# Table of effective hole mass and band gap, crystals of three elements

Below are effective hole mass and band gap of 8 crystals of three elements. The values come from PBE+U calculations run in SIESTA 5.4.2. These calculations start from structures relaxed with PBEsol.

\begin{tabular}{lrr}
\hline
crystal & hole mass (mₑ) & band gap (eV) \\
\hline
YVO4 (I4\_1/a) & 2.15 & 3.07 \\
LuVO4 (I4\_1/a) & 2.04 & 2.87 \\
Ta3SbO10 (Pmm2) & 2.03 & 1.05 \\
HfGeO4 (P-42\_1m) & 1.89 & 2.42 \\
ZrGeO4 (P2\_1/c) & 1.88 & 2.47 \\
HfGeO4 (Cmmm) & 1.71 & 1.54 \\
TaSbO5 (P2/m) & 1.59 & 0.61 \\
Ta3SbO10 (P4mm) & 1.53 & 1.29 \\
\hline
\end{tabular}

Band gap is largest for YVO4, at 3.07 eV, and smallest for TaSbO5, at 0.61 eV. In most pairs of crystals, the one with the larger band gap also has the larger effective hole mass. An exception: ZrGeO4 has a larger band gap than Ta3SbO10 (Pmm2) (2.47 eV, 1.05 eV), while its effective hole mass of 1.88 mₑ is smaller than the 2.03 mₑ of Ta3SbO10 (Pmm2).